### Volume per atom and density across crystals of space group Pm-3m

Let's look at 8 crystals of space group Pm-3m. We use VASP with r2SCAN to calculate their volume per atom and density, and the table sums them up. The formula alone fixes the mean atomic mass, so that column needs no calculation.

```
crystal  volume per atom (Å³)  density (g/cm³)  mean atomic mass (u)
Tl                      32.25            10.52                   204
Hg                      27.74            12.01                   201
N                        6.32             3.68                    14
Pt3AlC                  14.35            14.45                   125
Li                      20.28             0.57                     7
LaRh3C                  15.19            10.05                    92
Pd                      17.12            10.32                   106
Sb                      29.67             6.82                   122
```

Mean atomic mass and density tend to move together here: a higher mean atomic mass usually comes with a higher density. Tl breaks this: its mean atomic mass is 204 u against 125 u for Pt3AlC, so it has the higher mean atomic mass, yet its density of 10.52 g/cm³ is lower than the 14.45 g/cm³ of Pt3AlC. Tl has the heavier atoms, yet it is the less dense of the two. The reason is that its atoms take up more room, 32.25 Å³ per atom against 14.35 Å³ for Pt3AlC. Density is mean atomic mass over volume per atom, so the extra volume outweighs the extra mass.